**Computed density of states near the Fermi level, substitution energy and distance to the site's neighbours of selected point defects in crystals that contain zirconium**

This table collects calculated density of states near the Fermi level, substitution energy and distance to the site's neighbours for 8 point defects in crystals that contain zirconium, obtained with PBEsol in VASP.

\begin{tabular}{lrrrrr}
\hline
crystal & crystal structure & defect & DOS within 0.4 eV of the Fermi level (states/eV per atom) & substitution energy (eV) & mean distance to neighbours (Å) \\
\hline
ZrTaC2 & P-3m1 & V-doped, cell of 36 atoms & 0.3 & 1.47 & 2.21 \\
ZrHfN2 & P-6m2 & Ti-doped, cell of 36 atoms & 0.3 & 0.48 & 2.22 \\
ZrAl3 & Cu3Au type & Hf-doped, cell of 32 atoms & 0.4 & 0.39 & 2.87 \\
Zr3Ag & P4/mmm & Zn-doped, −1\% biaxial strain in the (001) plane, cell of 32 atoms & 1.2 & -0.65 & 3.03 \\
Zr6AlSn & Pm-3 & Ge-doped, cell of 32 atoms & 1.2 & -0.59 & 3.05 \\
ZrMo2 & cubic Laves & Sc-doped, cell of 24 atoms & 0.7 & 0.37 & 3.15 \\
ZrHf & WC type & Sc-doped, cell of 36 atoms & 1.0 & -0.12 & 3.16 \\
Zr2Si & I4/mcm & Hf-doped, cell of 24 atoms & 0.6 & 0.08 & 3.18 \\
\hline
\end{tabular}

Crystals with a higher substitution energy mostly have a lower density of states near the Fermi level. The tendency does not hold for Sc-doped ZrMo2 and Hf-doped Zr2Si. Although the substitution energy of Sc-doped ZrMo2 is higher (0.37 eV against 0.08 eV), its density of states near the Fermi level is higher (0.7 states/eV per atom against 0.6 states/eV per atom).

Each defect is neutral, and its energy is calculated for atoms exchanged with the pure elements.